### Computed volume per atom and density of crystals that contain indium

This table lists the volume per atom and density of 18 crystals that contain indium, as calculated with LDA in CP2K 2026.2. No calculation is involved in the mean atomic mass, which is taken from the formula.

| crystal | structure | volume per atom (Å³) | mean atomic mass (u) | density (g/cm³) |
|---|---|---|---|---|
| InB5P3N3 | Amm2 | 12.92 | 25.32 | 3.3 |
| AlIn3N4 | P3m1 | 13.99 | 53.43 | 6.3 |
| AlIn3N4 | Pc | 13.83 | 53.43 | 6.4 |
| TiInP2 | P4/mmm | 17.64 | 56.16 | 5.3 |
| Ga2InP3 | Cm | 21.36 | 57.86 | 4.5 |
| YIn3N4 | Pm-3m | 12.86 | 61.17 | 7.9 |
| InN | P-6m2 | 15.30 | 64.41 | 7.0 |
| Ga3InAs2P2 | P3m1 | 22.20 | 66.97 | 5.0 |
| InAgS2 | R-3m | 18.74 | 71.70 | 6.4 |
| Ga2InAs2P | Imm2 | 23.02 | 72.51 | 5.2 |
| Ga4In2Sb3AsP2 | P1 | 25.69 | 84.22 | 5.4 |
| ScIn2BiP2 | P-6m2 | 28.40 | 90.92 | 5.3 |
| InSe | zinc blende | 32.79 | 96.90 | 4.9 |
| Ga2In2Sb3As | Pm | 29.23 | 101.16 | 5.7 |
| In5Sb2As3 | C2 | 29.95 | 104.24 | 5.8 |
| In3BSb4 | P-43m | 29.01 | 105.29 | 6.0 |
| InTl | R-3m | 26.19 | 159.60 | 10.1 |
| InBi | zinc blende | 36.61 | 161.90 | 7.3 |

Volume per atom ranges from 12.86 Å³ for YIn3N4 to 36.61 Å³ for InBi. The table shows a tendency for a larger volume per atom to go along with a higher mean atomic mass. InSe and InTl go against this tendency. The volume per atom of InSe is larger (32.79 Å³ against 26.19 Å³), but its mean atomic mass is lower (96.90 u against 159.60 u). The 5 crystals that contain nitrogen have a mean volume per atom of 13.78 Å³, the others one of 26.22 Å³.

LDA usually gives volumes slightly smaller than measured, and so densities slightly too high.